# Calculated volume per atom and bulk modulus of crystals that contain lanthanum

Below are 8 crystals that contain lanthanum with their volume per atom and bulk modulus. The values come from PBEsol calculations in SIESTA. The mean atomic mass is not a calculated result. It follows from the formula.

```
crystal     structure  mean atomic mass (u)  volume per atom (Å³)  bulk modulus (GPa)
LaMg3           Fm-3m                    53                 25.60               38.68
LaAl2Ni          Cmmm                    63                 19.88               87.14
La2Br3Cl3         P-6                    78                 27.86               34.66
LaAs         P6_3/mmc                   107                 34.96               57.77
LaAs        rock salt                   107                 28.65               72.79
La3Sn      Cu3Au type                   134                 30.91               50.62
La2Hg          I4/mmm                   159                 29.41               47.70
LaBi3      Cu3Au type                   191                 31.04               58.83
```

At 34.96 Å³, the volume per atom of LaAs (P6_3/mmc) is the largest in the table. That of LaAl2Ni, 19.88 Å³, is the smallest. Crystals with a larger volume per atom mostly have a higher mean atomic mass as well. Compare LaAs (P6_3/mmc) with La2Hg: the volume per atom is 34.96 Å³ and 29.41 Å³ respectively, so LaAs (P6_3/mmc) has the larger volume per atom, yet its mean atomic mass is lower (107 u against 159 u). A similar volume per atom need not mean a similar mean atomic mass: La3Sn and LaBi3 have volumes per atom of 30.91 Å³ and 31.04 Å³ but mean atomic masses of 134 u and 191 u.